For 17 crystals that contain zinc, volume per atom and band gap were computed at the PBE level using VASP 6.6.1 and are summarized in the table. Unlike the other columns, the mean atomic mass follows from the chemical formula rather than from calculation.

```
crystal              mean atomic mass (u)  volume per atom (Å³)  band gap (eV)
Ca5ZnO6 (P2/m)                       30.1                 13.49            3.1
CaZn5O6 (Cm)                         38.6                 13.20            1.1
Mg2ZnCdTe4 (R3m)                     92.1                 33.65            1.1
SrMgZnN2 (P2/c)                      41.1                 14.24            1.0
MgZn3HgS5 (R3m)                      58.1                 22.02            0.9
Mn2ZnCdS4 (Pm)                       52.0                 22.58            0.5
TiZnCS (R3m)                         39.3                 16.88            0.5
Zn2CdTeSe2 (P3m1)                    88.1                 27.63            0.4
Zn2Hg3Pb3Se8 (Cmm2)                 124.1                 32.19            0.4
Zn3BN3 (P4/mmm)                      35.6                 10.74            0.0
Zn4Te2SeS (P4mm)                     78.5                 22.49            0.0
Zn5Hg3Se8 (Pm)                       97.5                 26.15            0.0
Zn3Ag (P-6m2)                        76.0                 15.68            0.0
ZnPbSe2 (R-3m)                      107.6                 24.30            0.0
ScZn2SbO6 (Fm-3m)                    39.3                 12.70            0.0
ZnPb (Pmma)                         136.3                 25.28            0.0
Nb3Zn4W3 (Amm2)                     109.2                 15.76            0.0
```

Mg2ZnCdTe4 has the largest volume per atom in the table (33.65 Å³), and Zn3BN3 has the smallest volume per atom (10.74 Å³). In most cases the volume per atom is larger where the mean atomic mass is higher. ZnPb deviates from this trend: its mean atomic mass (136.3 u) exceeds that of Mg2ZnCdTe4 (92.1 u), yet its volume per atom (25.28 Å³) is smaller than that of Mg2ZnCdTe4 (33.65 Å³). A second exception is Nb3Zn4W3 against Mn2ZnCdS4: the mean atomic mass of Nb3Zn4W3 is higher (109.2 u against 52.0 u), yet its volume per atom is smaller (15.76 Å³ against 22.58 Å³). Mean volume per atom: 27.95 Å³ for the 3 crystals that contain cadmium, 18.94 Å³ for the rest.